For this exercise we took 9 point defects in crystals that contain indium and calculated their distance to the site's neighbours and change in volume per atom with r2SCAN+D3(BJ), using VASP 6.6.1. The results are in the table.

```
crystal      crystal structure                      defect  mean distance to neighbours (Å)  change in volume (%)
Zn3In2S6                  P3m1  Li-doped, cell of 33 atoms                           2.3731                 0.297
In8TeSe6S                   Cm                    12.5% Zn                           2.4982                -3.150
In2SeS                      Pm  As-doped, cell of 32 atoms                           2.5899                 0.067
Al5InAs6                 P-3m1  Si-doped, cell of 36 atoms                           2.6032                -0.092
InSe                       R3m                    12.5% Ir                           2.6179                -8.101
GaIn3Se4                  P3m1  Hg-doped, cell of 32 atoms                           2.7057                 0.055
AlGaIn2Te4                P3m1  Ge-doped, cell of 32 atoms                           2.7228                 0.259
Ga2In2TeSe3               P3m1                    16.7% Cl                           2.8176                -1.535
InSiTe3                  P-31m  Sn-doped, cell of 30 atoms                           3.0698                 0.203
```

Looking down the change in volume per atom column, we found the largest value for Li-doped Zn3In2S6 (0.297 %) and the smallest for InSe with 12.5% Ir (-8.101 %). In this set of crystals, the distance to the site's neighbours told us little about the change in volume per atom. We saw no clear pattern between them. We compared Si-doped Al5InAs6 and InSe with 12.5% Ir, which had nearly the same distance to the site's neighbours: 2.6032 Å and 2.6179 Å. Their change in volume per atom came out clearly different, at -0.092 % and -8.101 %.